**Comparison of density of states near the Fermi level and work function across films with (10-10) faces**

Listed below are the density of states near the Fermi level and work function of 10 films with (10-10) faces. None of the values is taken from experiment: each was calculated with PBE, with SIESTA used for the runs. The crystal structures had been relaxed with LDA before these calculations were made.

```json
[
  {"crystal": "TaGeC2(10-10)", "crystal structure": "P6_3mc", "film": "11.3 Å", "DOS within 0.2 eV of the Fermi level (states/eV per atom)": 0.30, "work function (eV)": 4.52},
  {"crystal": "TiMoN2(10-10)", "crystal structure": "P-3m1", "film": "9.7 Å", "DOS within 0.2 eV of the Fermi level (states/eV per atom)": 0.44, "work function (eV)": 3.85},
  {"crystal": "Sc2VN3(10-10)", "crystal structure": "P-3m1", "film": "5.2 Å", "DOS within 0.2 eV of the Fermi level (states/eV per atom)": 0.51, "work function (eV)": 2.53},
  {"crystal": "RbC8(10-10)", "crystal structure": "P6/mmm", "film": "17.1 Å", "DOS within 0.2 eV of the Fermi level (states/eV per atom)": 0.40, "work function (eV)": 2.54},
  {"crystal": "CuSn(10-10)", "crystal structure": "NiAs type", "film": "10.6 Å", "DOS within 0.2 eV of the Fermi level (states/eV per atom)": 0.46, "work function (eV)": 4.20},
  {"crystal": "ZrTiN2(10-10)", "crystal structure": "R-3m", "film": "4.5 Å", "DOS within 0.2 eV of the Fermi level (states/eV per atom)": 0.47, "work function (eV)": 3.45},
  {"crystal": "Ba2TiNbS6(10-10)", "crystal structure": "P-3m1", "film": "17.3 Å", "DOS within 0.2 eV of the Fermi level (states/eV per atom)": 0.11, "work function (eV)": 3.39},
  {"crystal": "TiO(10-10)", "crystal structure": "P-62m", "film": "15.6 Å", "DOS within 0.2 eV of the Fermi level (states/eV per atom)": 0.42, "work function (eV)": 3.09},
  {"crystal": "NbMnGe(10-10)", "crystal structure": "P-62m", "film": "11.0 Å", "DOS within 0.2 eV of the Fermi level (states/eV per atom)": 0.67, "work function (eV)": 3.78},
  {"crystal": "NbSiC2(10-10)", "crystal structure": "P6_3mc", "film": "5.5 Å", "DOS within 0.2 eV of the Fermi level (states/eV per atom)": 0.47, "work function (eV)": 3.60}
]
```

The work function ranges from 2.53 eV for Sc2VN3(10-10) to 4.52 eV for TaGeC2(10-10). The work function and the density of states near the Fermi level appear to vary independently of each other in this set. With work function values of 3.45 eV and 3.39 eV, ZrTiN2(10-10) and Ba2TiNbS6(10-10) are nearly matched, but the density of states near the Fermi level of ZrTiN2(10-10) (0.47 states/eV per atom) differs clearly from that of Ba2TiNbS6(10-10) (0.11 states/eV per atom).